# Crystals of two elements: calculated volume per atom and Poisson's ratio

All entries in the table below, the volume per atom and Poisson's ratio of 12 crystals of two elements, are results of calculations with vdW-DF-cx performed in SIESTA.

| crystal | structure | volume per atom (Å³) | Poisson's ratio |
|---|---|---|---|
| CaAl2 | P6/mmm | 22.19 | 0.1685 |
| MgSe | rock salt | 20.99 | 0.2110 |
| TiN | rock salt | 9.44 | 0.2219 |
| MgCl2 | CdI2 type | 22.57 | 0.2270 |
| PbTe | rock salt | 34.38 | 0.2449 |
| SnTe | rock salt | 32.23 | 0.2460 |
| ZrN | rock salt | 11.95 | 0.2569 |
| HfN | rock salt | 11.54 | 0.2627 |
| MgS | P6_3mc | 23.42 | 0.3510 |
| CoMo2 | Fmmm | 13.63 | 0.3695 |
| TaNb | CsCl type | 17.72 | 0.3858 |
| GeS2 | Pa-3 | 18.41 | 0.4022 |

In this set, no crystal exceeds GeS2 in Poisson's ratio (0.4022), and none falls below CaAl2 (0.1685). The volume per atom does not follow the Poisson's ratio in any recognisable way across this set. A clear group trend appears in TiN 0.2219, ZrN 0.2569, HfN 0.2627, where the Poisson's ratio increases step by step as one element moves down its group.